# Crystals that contain vanadium, computed maximum atomic spin moment and formation energy

The table lists the maximum atomic spin moment and formation energy of 17 crystals that contain vanadium, calculated with PBE in VASP.

\begin{tabular}{lrrr}
\hline
crystal & structure & max. spin moment of an atom (μB) & formation energy (eV/atom) \\
\hline
VRuB & Pmma & 0.00 & -0.54 \\
V5CoAs3 & P6\_3/mcm & 0.00 & -0.30 \\
V6Be15Cu8 & Fm-3m & 0.00 & -0.12 \\
V3Co3W6C2 & Imm2 & 0.00 & -0.13 \\
TaV6Sn6 & P6/mmm & 0.00 & -0.04 \\
V6Co6B & Fd-3m & 0.00 & -0.14 \\
V2MnB2 & Pnnm & 0.00 & -0.68 \\
V4Co6Ge6B & P-31m & 0.89 & -0.15 \\
CaVSeO2 & Amm2 & 0.95 & -1.95 \\
TiVO4 & Pc & 0.96 & -2.68 \\
HfVO4 & I4\_1md & 1.01 & -2.89 \\
Hf6V3W4P & P6\_3/mmc & 1.12 & -0.10 \\
Ti2V8MnBi5 & I422 & 1.17 & 0.28 \\
Ca3V6AlCu2 & C2/m & 1.33 & 0.34 \\
ScVFe4 & P-3m1 & 1.80 & -0.14 \\
VMn2BAs & Cmcm & 2.24 & -0.19 \\
Lu3V3Sb4 & I-43d & 2.48 & -0.17 \\
\hline
\end{tabular}

Across these crystals, the formation energy does not follow the maximum atomic spin moment in any clear way. The highest formation energy belongs to Ca3V6AlCu2, at 0.34 eV/atom. The lowest formation energy belongs to HfVO4, at -2.89 eV/atom. Averaged over the 3 crystals that contain oxygen, the formation energy is -2.51 eV/atom. Averaged over the others, it is -0.15 eV/atom.